This table holds gap between filled and empty levels and defect formation energy for 11 point defects in crystals that contain molybdenum. The calculations used PBEsol as implemented in Quantum ESPRESSO 7.5.

| crystal | crystal structure | defect | gap between filled and empty levels (eV) | defect formation energy (eV) |
|---|---|---|---|---|
| WMoPb2O8 | I-4 | O vacancy (next to 1 W), cell of 23 atoms | 1.032 | 4.993 |
| MoTeSe | – | Te vacancy, sheet, cell of 35 atoms | 0.964 | 1.925 |
| WMoO6 | P4/n | Mo-on-W antisite, cell of 32 atoms | 0.670 | 0.767 |
| MoSe2 | – | Se-on-Mo antisite, sheet, cell of 36 atoms | 0.300 | 3.055 |
| Li2HfMoO6 | R3 | Li-on-Hf antisite, cell of 40 atoms | 0.292 | 11.097 |
| SrMoSnO6 | P312 | Sn interstitial, cell of 28 atoms | 0.084 | 1.458 |
| W2MoSi6 | C222 | W-on-Mo antisite, cell of 36 atoms | 0.000 | 0.619 |
| WMo2Si6 | C222 | Si-on-W antisite, cell of 36 atoms | 0.000 | 4.320 |
| AlCuMo2O8 | P2 | O vacancy (site 2 of 4), cell of 23 atoms | 0.000 | 4.762 |
| MoO3 | P2_1/c | O vacancy (site 2 of 6), cell of 31 atoms | 0.000 | 0.822 |
| Sr2NiMoO6 | I4/m | Sr vacancy, cell of 39 atoms | 0.000 | 6.711 |

In this set, the defect formation energy does not follow the gap between filled and empty levels in any clear way.

All defects are neutral, and their energies refer to exchange of atoms with the pure elements.